## Memo on volume per atom and density of crystals of space group C2/m

For 10 crystals of space group C2/m I calculated the volume per atom and density with r2SCAN in VASP 6.6.1. The results are in the table that follows.

| crystal | volume per atom (Å³) | density (g/cm³) |
|---|---|---|
| Ti2VCrC4 | 9.331 | 5.49 |
| Ti3WO8 | 10.748 | 5.86 |
| Hf3Ti2NbN6 | 10.789 | 10.36 |
| Ti3NbO8 | 10.824 | 4.66 |
| V2ZnO6 | 10.961 | 4.43 |
| Hf3CN2 | 11.812 | 13.48 |
| Hf3C2N | 12.133 | 13.08 |
| Al5Cu4Ag | 14.461 | 5.71 |
| Ag3SbTe4 | 26.852 | 7.39 |
| Ta2S5 | 29.995 | 4.13 |

Comparing density with volume per atom across these crystals gives no recognisable trend. Density is the mean atomic mass divided by the volume per atom. With the mass in u and the volume in Å³, multiplying by 1.6605 gives g/cm³. The 4 crystals that contain titanium have a mean volume per atom of 10.423 Å³. For the others the mean is 17.702 Å³.